## Calculated maximum atomic spin moment and gap between filled and empty levels of nitrogen interstitials

For 12 nitrogen interstitials we compute the maximum atomic spin moment and gap between filled and empty levels with HSE06 in VASP. The table gives the values. The crystal structures stem from an earlier relaxation with PBEsol.

```
crystal    crystal structure                                                                     defect  max. spin moment of an atom (μB)  gap between filled and empty levels (eV)
GaAlN2                  R-3m                                           N interstitial, cell of 33 atoms                             0.209                                     0.000
Ga2InN3                 P3m1                                           N interstitial, cell of 25 atoms                             0.431                                     0.250
YSc2Al3N6                 C2                                           N interstitial, cell of 37 atoms                             0.231                                     0.501
ScAlN2                P4/mmm                                           N interstitial, cell of 33 atoms                             0.240                                     0.586
Sc3In2N5                C2/m                                           N interstitial, cell of 31 atoms                             0.276                                     1.208
BN                  wurtzite                                           N interstitial, cell of 37 atoms                             0.527                                     1.258
Li2SnN2                P-3m1                                           N interstitial, cell of 31 atoms                             0.356                                     1.540
ScGaInN3                Imm2  N interstitial, −2.4% biaxial strain in the (001) plane, cell of 31 atoms                             0.267                                     1.645
Ge3N4                 P6_3/m                                           N interstitial, cell of 29 atoms                             0.357                                     2.028
Si3N4                 P6_3/m                                           N interstitial, cell of 29 atoms                             0.532                                     2.363
Si2GeN4               P2_1/m                                           N interstitial, cell of 29 atoms                             0.589                                     2.876
Al3NO3                  R-3m                                           N interstitial, cell of 29 atoms                             0.488                                     2.896
```

The gap between filled and empty levels spans from 0.000 eV for the N interstitial in GaAlN2 to 2.896 eV for the N interstitial in Al3NO3. The gap between filled and empty levels and the maximum atomic spin moment tend to move together: where the gap between filled and empty levels is larger, the maximum atomic spin moment is usually larger too. The N interstitial in ScGaInN3 departs from this tendency. Its gap between filled and empty levels is larger than that of the N interstitial in Ga2InN3 (1.645 eV against 0.250 eV), but its maximum atomic spin moment is smaller (0.267 μB against 0.431 μB). The 3 crystals that contain gallium have a mean gap between filled and empty levels of 0.632 eV, and the others have one of 1.695 eV.